**Defect formation energy and density of states near the Fermi level in a set of point defects in crystals that contain germanium**

The table below lists the defect formation energy and density of states near the Fermi level of 7 point defects in crystals that contain germanium, as calculated with r2SCAN in the unnamed code.

\begin{tabular}{lrrrr}
\hline
crystal & crystal structure & defect & defect formation energy (eV) & DOS within 0.4 eV of the Fermi level (states/eV per atom) \\
\hline
Pt8Si5Ge3 & Cm & Ge-on-Pt antisite (site 5 of 6), cell of 32 atoms & 3.3 & 0.27 \\
Si2Ge9C & P3m1 & Ge vacancy (site 7 of 9), cell of 47 atoms & 2.1 & 0.11 \\
GeSn & Pmma & Sn vacancy, cell of 31 atoms & 1.9 & 0.21 \\
TiPdGe & P-62m & Ge vacancy (next to 6 Pd and 3 Ti), cell of 26 atoms & 1.4 & 0.61 \\
PdPtSiGe & Pmc2\_1 & Pt interstitial, cell of 33 atoms & 1.1 & 0.26 \\
Ge7Pb & Pmm2 & Pb-on-Ge antisite (site 4 of 5), cell of 32 atoms & 0.8 & 0.07 \\
PdPtGe & Pm & Pt-on-Pd antisite (site 1 of 3), cell of 27 atoms & 0.4 & 0.22 \\
\hline
\end{tabular}

The density of states near the Fermi level ranges from 0.07 states/eV per atom for the Pb-on-Ge antisite in Ge7Pb to 0.61 states/eV per atom for the Ge vacancy in TiPdGe. The defect formation energy and the density of states near the Fermi level show no evident connection across these crystals. The 3 crystals that contain palladium have a mean density of states near the Fermi level of 0.36 states/eV per atom, compared with 0.17 states/eV per atom for the others.

Each defect is taken to be neutral, and its energy is for atoms exchanged with the pure elements.